**Point defects in crystals that contain fluorine: change in volume per atom and distance to the site's neighbours**

The change in volume per atom and distance to the site's neighbours in this table come from PET-MAD-S 1.6 calculations in UPET 0.3.1 and cover 12 point defects in crystals that contain fluorine.

| crystal | crystal structure | defect | change in volume (%) | mean distance to neighbours (Å) |
|---|---|---|---|---|
| LiCd5O3F5 | R3m | Ga-doped, cell of 28 atoms | -4.7 | 1.88 |
| CdPbF4 | R-3m | 25% Ga | -3.2 | 2.28 |
| RbCaF3 | cubic perovskite | K-doped, cell of 35 atoms | -0.4 | 3.12 |
| AgBF5 | P4/n | 5% O | -0.3 | 1.91 |
| Pb2PF | R-3m | 12.5% S | 0.2 | 2.95 |
| ZnCdPF | P-6m2 | Ge-doped, cell of 32 atoms | 1.0 | 2.48 |
| BaCdSbF | P4/nmm | 25% Te | 1.4 | 3.04 |
| NaHF2 | I4/mcm | Ca-doped, cell of 32 atoms | 2.2 | 2.38 |
| KBe2BO3F2 | R32 | Rb-doped, cell of 36 atoms | 2.5 | 2.83 |
| RbWN2F | P4/mmm | 25% C | 3.1 | 2.10 |
| KCuF3 | cubic perovskite | 14.3% Au | 4.9 | 2.21 |
| LiPF6 | R-3 | Nb-doped, cell of 32 atoms | 7.7 | 1.90 |

Between distance to the site's neighbours and change in volume per atom there is no clear pattern in this table. I would not tell AgBF5 with 5% O and Nb-doped LiPF6 apart by distance to the site's neighbours (1.91 Å and 1.90 Å), but their change in volume per atom values, -0.3 % and 7.7 %, differ clearly. Distance to the site's neighbours ranges from 1.88 Å for Ga-doped LiCd5O3F5 up to 3.12 Å for K-doped RbCaF3.